The table below gives the mean nearest-neighbour distance and elastic constant C11 of 18 crystals of four elements, calculated with MACE-MPA-0 in MACE.

| crystal | structure | mean nearest-neighbour distance (Å) | C11 (GPa) |
|---|---|---|---|
| Ti2V2WC5 | R-3m | 2.1207 | 576.3 |
| Hf2CrCN2 | I4/mmm | 2.1678 | 438.4 |
| IrRuSiGe | P4mm | 2.5508 | 403.3 |
| TiZnCo6C2 | P4/mmm | 2.0178 | 400.5 |
| Sc2Hf3PC4 | R3m | 2.3334 | 341.8 |
| Li2ScTaIr4 | R-3m | 2.6200 | 300.0 |
| Mg2HfSnO6 | R3 | 2.0564 | 273.2 |
| Na2NbOsO6 | R-3 | 2.0585 | 224.9 |
| GdCo2SiGe | I4mm | 2.4474 | 217.4 |
| TiPbTeO2 | P4/mmm | 2.3774 | 177.6 |
| InSb2BrO4 | P4/mmm | 2.3444 | 173.0 |
| Mg3Zn2HgO6 | P3m1 | 2.0161 | 159.7 |
| NaLiBi2O6 | R3 | 2.1338 | 149.1 |
| Al2Ga3SbAs4 | R3m | 2.4913 | 112.6 |
| MgHg3S3O | P3m1 | 2.3823 | 69.5 |
| Rb4CoAuC4 | P-3m1 | 2.1621 | 31.2 |
| MnPbAsP | P3m1 | 2.4519 | 29.0 |
| NaHgAs3O6 | R3 | 1.8696 | 17.7 |

There is no evident trend linking the elastic constant C11 to the mean nearest-neighbour distance across these entries. Although the mean nearest-neighbour distance of Ti2V2WC5 (2.1207 Å) is close to that of NaLiBi2O6 (2.1338 Å), their elastic constants C11 differ markedly: 576.3 GPa against 149.1 GPa. Of the crystals listed, Li2ScTaIr4 has the largest mean nearest-neighbour distance, at 2.6200 Å, and NaHgAs3O6 the smallest mean nearest-neighbour distance, at 1.8696 Å.